Point defects in crystals that contain tin: calculated outward shift of the neighbours and maximum shift of a host atom

We calculate the outward shift of the neighbours and maximum shift of a host atom of 20 point defects in crystals that contain tin with PBE, using VASP, and collect the results in the table below.

```
crystal    crystal structure                                                defect  mean outward shift of neighbours (Å)  max. shift of a host atom (Å)
GeSn                    P3m1           Sn vacancy (next to 4 Ge), cell of 31 atoms                                 -0.74                           2.35
Si3Sn                  P-6m2  Si vacancy (next to 1 Si and 3 Sn), cell of 31 atoms                                 -0.32                           0.48
Si8GeSn                  R3m            Si vacancy (site 8 of 8), cell of 29 atoms                                 -0.26                           0.27
SiGeSn                  P3m1  Ge vacancy (next to 3 Ge and 1 Si), cell of 35 atoms                                 -0.23                           0.36
Li5Sn2                  R-3m  Li vacancy (next to 5 Li and 3 Sn), cell of 27 atoms                                 -0.15                           0.23
CdSnO3                  C2/m   O vacancy (next to 1 Cd and 2 Sn), cell of 29 atoms                                 -0.15                           0.48
Si4GeSnN8                 Pm      N-on-Si antisite (site 4 of 4), cell of 28 atoms                                 -0.12                           0.68
K2SnAs2S6                P-3                           K vacancy, cell of 32 atoms                                 -0.07                           0.39
SnC              zinc blende                           C vacancy, cell of 31 atoms                                 -0.06                           0.06
ZnSnS3                   R3c                   Zn-on-Sn antisite, cell of 30 atoms                                 -0.05                           0.19
GaPt6Sn               P4/mmm  Pt vacancy (next to 8 Pt and 4 Sn), cell of 31 atoms                                 -0.05                           0.12
SnSe2                      –            Se-on-Sn antisite, sheet, cell of 36 atoms                                 -0.04                           0.04
Pd3Sn             Cu3Au type                          Pd vacancy, cell of 31 atoms                                 -0.03                           0.04
Sn4SeS7                  R3m     Se-on-Sn antisite (next to 6 S), cell of 24 atoms                                 -0.03                           0.04
ZnSnN2                   R3m                   Zn-on-Sn antisite, cell of 28 atoms                                 -0.02                           0.06
Si5SnC6                 P3m1             C vacancy (site 3 of 6), cell of 35 atoms                                 -0.02                           0.18
SiSnC2                  P3m1            Sn vacancy (site 2 of 3), cell of 35 atoms                                 -0.01                           0.19
TaSi3SnC3               Pmm2                          Sn vacancy, cell of 31 atoms                                 -0.01                           0.16
Ti2SnC              P6_3/mmc                          Sn vacancy, cell of 31 atoms                                  0.00                           0.04
Ge7Sn                   P3m1     Sn-on-Ge antisite (site 3 of 7), cell of 32 atoms                                  0.11                           0.14
```

Averaged over the 5 crystals that contain germanium, the maximum shift of a host atom comes to 0.76 Å. The other crystals give a mean of 0.18 Å. You can see a tendency for the maximum shift of a host atom to be smaller where the outward shift of the neighbours is larger.

Compare the Sn vacancy in SiSnC2 and the C vacancy in SnC: the outward shift of the neighbours is -0.01 Å for the Sn vacancy in SiSnC2 and -0.06 Å for the C vacancy in SnC, while the maximum shift of a host atom is 0.19 Å and 0.06 Å. So the Sn vacancy in SiSnC2 has the larger outward shift of the neighbours but a larger maximum shift of a host atom. The Sn vacancy in TaSi3SnC3 likewise departs from the pattern when you set it beside the Se-on-Sn antisite in SnSe2. Its outward shift of the neighbours is larger (-0.01 Å versus -0.04 Å), but its maximum shift of a host atom is larger, with 0.16 Å against 0.04 Å.